# Results for crystals of space group I-4: band gaps

The table lists the band gaps of 18 crystals of space group I-4, calculated with LDA in FLEUR MaX-R8.1. The crystal structures had been relaxed beforehand with PBEsol. No calculation is involved in the mean atomic mass. It is fixed by the formula.

| crystal | band gap (eV) | mean atomic mass (u) |
|---|---|---|
| BPO4 | 7.194 | 17.63 |
| SrZrHfPbO6 | 3.360 | 66.05 |
| BaZrHfPbO6 | 3.278 | 71.02 |
| SrMo2PbO8 | 2.894 | 51.23 |
| Al2CdS4 | 2.697 | 42.09 |
| ScAl2InN4 | 2.564 | 33.72 |
| LiZnPS4 | 2.507 | 33.08 |
| SiGeS4 | 2.162 | 38.16 |
| AlAg2BS4 | 1.944 | 47.72 |
| Al2CdSe4 | 1.907 | 68.89 |
| ZnBeGaCuS4 | 1.899 | 41.99 |
| NaAl2AgSe4 | 1.520 | 62.59 |
| HgAl2Se4 | 1.358 | 81.49 |
| SiPbS4 | 0.776 | 60.59 |
| LiZnPTe4 | 0.346 | 87.67 |
| Cu2HgSnSe4 | 0.000 | 95.28 |
| Cu2HgSnTe4 | 0.000 | 119.60 |
| GaInCu2Se4 | 0.000 | 78.44 |

Across the table, the mean atomic mass largely falls as the band gap rises. The trend does not hold for BaZrHfPbO6 compared with ZnBeGaCuS4. With a band gap of 3.278 eV against 1.899 eV, BaZrHfPbO6 still has the higher mean atomic mass, 71.02 u against 41.99 u. Crystals that contain oxygen, 4 in total, average 4.181 eV in band gap. The remaining crystals average 1.406 eV.